**Computed lattice parameter a, density of states near the Fermi level and density of crystals of space group Pmmn that contain copper**

For 7 crystals of space group Pmmn that contain copper, the lattice parameter a, density of states near the Fermi level and density were obtained from PBE calculations carried out in SIESTA 5.4.2, and the results are compiled below.

```
crystal   a (Å)  DOS within 0.2 eV of the Fermi level (states/eV per atom)  density (g/cm³)
CoCu2Sn  4.2981                                                       0.68            9.096
NiCu2Sn  4.3251                                                       0.46            9.000
Cu3Sn    4.3297                                                       0.27            8.826
Cu2SnBi  4.2125                                                       0.39            8.688
Cu3Ge    4.2430                                                       0.28            8.463
AlCu3    4.2373                                                       0.32            7.267
AlCu     2.8291                                                       0.27            5.498
```

A larger lattice parameter a is generally accompanied by a higher density, although the trend is not strict. An exception is provided by Cu3Sn and CoCu2Sn: Cu3Sn has the larger lattice parameter a (4.3297 Å against 4.2981 Å), yet its density is lower (8.826 g/cm³ against 9.096 g/cm³). For the 4 crystals that contain tin, the lattice parameter a averages 4.2913 Å, against 3.7698 Å for all other entries.